Calculations with PET-MAD-S 1.6 in UPET 0.3.1 supplied the defect formation energy and maximum shift of a host atom shown for the 11 hydrogen interstitials in this table.

\begin{tabular}{lrrrr}
\hline
crystal & crystal structure & defect & defect formation energy (eV) & max. shift of a host atom (Å) \\
\hline
PtSb & NiAs type & H interstitial, cell of 33 atoms & 1.1 & 0.195 \\
Ca2Y2As2C & P-6m2 & H interstitial, cell of 29 atoms & -0.9 & 0.253 \\
Ta2NbN3 & Pmc2\_1 & H interstitial, cell of 25 atoms & 0.3 & 0.039 \\
Cd2SeS & R-3m & H interstitial, cell of 29 atoms & 0.7 & 0.349 \\
WSn3S8 & R-3m & H interstitial, cell of 25 atoms & 0.2 & 0.260 \\
SiGe & Pm & H interstitial, cell of 33 atoms & 1.3 & 0.433 \\
TiSi & Pnma & H interstitial, cell of 33 atoms & 0.3 & 0.075 \\
Pd & P6\_3/mmc & H interstitial, cell of 37 atoms & 0.0 & 0.032 \\
NiB & Cmcm & H interstitial, cell of 25 atoms & 1.5 & 0.085 \\
WN & NiAs type & H interstitial, cell of 37 atoms & 1.9 & 0.076 \\
HfTi4N5 & R-3m & H interstitial, cell of 41 atoms & 1.7 & 0.119 \\
\hline
\end{tabular}

At 1.9 eV, the defect formation energy of the H interstitial in WN is the highest listed, whereas that of the H interstitial in Ca2Y2As2C, at -0.9 eV, is the lowest. The defect formation energy and the maximum shift of a host atom show no clear relation in this table.

The defect energies are for neutral defects, where atoms are exchanged with the pure elements.